### Density, mean nearest-neighbour distance and formation energy for a set of crystals that contain gallium

The density, mean nearest-neighbour distance and formation energy of 10 crystals that contain gallium were computed with Quantum ESPRESSO, using PBE+D3(BJ), and are shown in the following table.

| crystal | density (g/cm³) | mean nearest-neighbour distance (Å) | formation energy (eV/atom) |
|---|---|---|---|
| Ga4N3Cl3 (Cm) | 3.701 | 1.9709 | −0.598 |
| LiGaH4O4 (P2/m) | 3.153 | 1.1862 | −1.392 |
| GaTe (P-6m2) | 5.480 | 2.5617 | −0.306 |
| AlGaAsN (P-6m2) | 3.890 | 2.1393 | 0.460 |
| GaSe (R3m) | 5.072 | 2.4592 | −0.558 |
| Ga4Se3S (R3m) | 4.828 | 2.4348 | −0.594 |
| Al2GaB3P3N3 (P-62m) | 2.811 | 1.8270 | −0.322 |
| LiGaSeS (P-6m2) | 3.529 | 2.3718 | −0.463 |
| Ga2PBr (R3m) | 3.989 | 2.5013 | −0.300 |
| Ga2SeS (R3m) | 4.565 | 2.4077 | −0.636 |

No crystal in the table exceeds the mean nearest-neighbour distance of GaTe, which is 2.5617 Å, and none falls below that of LiGaH4O4, which is 1.1862 Å. On the whole, a larger mean nearest-neighbour distance goes together with a higher density in this table. Compare Ga2PBr with Ga4Se3S. The mean nearest-neighbour distance of Ga2PBr is larger (2.5013 Å against 2.4348 Å), while its density is lower (3.989 g/cm³ against 4.828 g/cm³), contrary to the tendency. With a mean nearest-neighbour distance of 2.4592 Å for GaSe and 2.5013 Å for Ga2PBr, the two are almost equal in mean nearest-neighbour distance. Their density, however, differs clearly: 5.072 g/cm³ against 3.989 g/cm³.